Below are 6 zirconium interstitials with their gap between filled and empty levels and maximum shift of a host atom. Each value was computed in Quantum ESPRESSO 7.5 at the PBEsol level.

| crystal | crystal structure | defect | gap between filled and empty levels (eV) | max. shift of a host atom (Å) |
|---|---|---|---|---|
| ZrHf2TiO8 | Pm | Zr interstitial, cell of 25 atoms | 0.184 | 0.689 |
| Zr2HfTiO8 | I-4 | Zr interstitial, cell of 25 atoms | 0.310 | 0.271 |
| Zr3TiO8 | I-42m | Zr interstitial, cell of 25 atoms | 0.356 | 0.252 |
| Zr3HfO8 | Pmm2 | Zr interstitial, cell of 25 atoms | 0.702 | 0.230 |
| ZrHf3O8 | P-4m2 | Zr interstitial, cell of 49 atoms | 1.077 | 0.191 |
| ZrO2 | P4_2/nmc | Zr interstitial, cell of 25 atoms | 1.326 | 0.205 |

Of all entries, the Zr interstitial in ZrO2 shows the largest gap between filled and empty levels, 1.326 eV. At the other end is the Zr interstitial in ZrHf2TiO8, with 0.184 eV. In most cases, where the gap between filled and empty levels is larger, the maximum shift of a host atom is smaller. Compare the Zr interstitial in ZrO2 and the Zr interstitial in ZrHf3O8. The Zr interstitial in ZrO2 has the larger gap between filled and empty levels, 1.326 eV against 1.077 eV. Its maximum shift of a host atom, 0.205 Å, is still larger than the 0.191 Å of the Zr interstitial in ZrHf3O8. Split the table by whether the crystals contain titanium. The 3 that do have a mean gap between filled and empty levels of 0.283 eV. The others have 1.035 eV.